The following table holds the minimum direct gaps of 10 crystals that contain nitrogen. The values come from calculations in VASP 6.6.1 with BLYP. The geometries had been relaxed with r2SCAN before the present calculations. The calculations do not determine the mean atomic mass, which the formula gives.

\begin{tabular}{lrr}
\hline
crystal & minimum direct gap (eV) & mean atomic mass (u) \\
\hline
Hf3N4 (C2/m) & 1.105 & 84 \\
Sn3N4 (P6\_3/m) & 0.169 & 59 \\
AlGaIn2N4 (R3m) & 0.617 & 48 \\
Ga6AsN5 (P31m) & 1.073 & 47 \\
Ga3PN2 (R3) & 0.201 & 45 \\
Sc3In2N5 (Immm) & 1.129 & 43 \\
YSc2N3 (Cmcm) & 0.264 & 37 \\
SiGe5N8 (Pm) & 2.648 & 36 \\
Al6AsN5 (P31m) & 3.067 & 26 \\
ScAlN2 (Pna2\_1) & 3.075 & 25 \\
\hline
\end{tabular}

As a tendency, the crystals with the larger minimum direct gaps have the lower mean atomic masses. Hf3N4 and Ga3PN2 depart from this tendency. The minimum direct gap of Hf3N4 is larger (1.105 eV against 0.201 eV), but its mean atomic mass is higher (84 u against 45 u).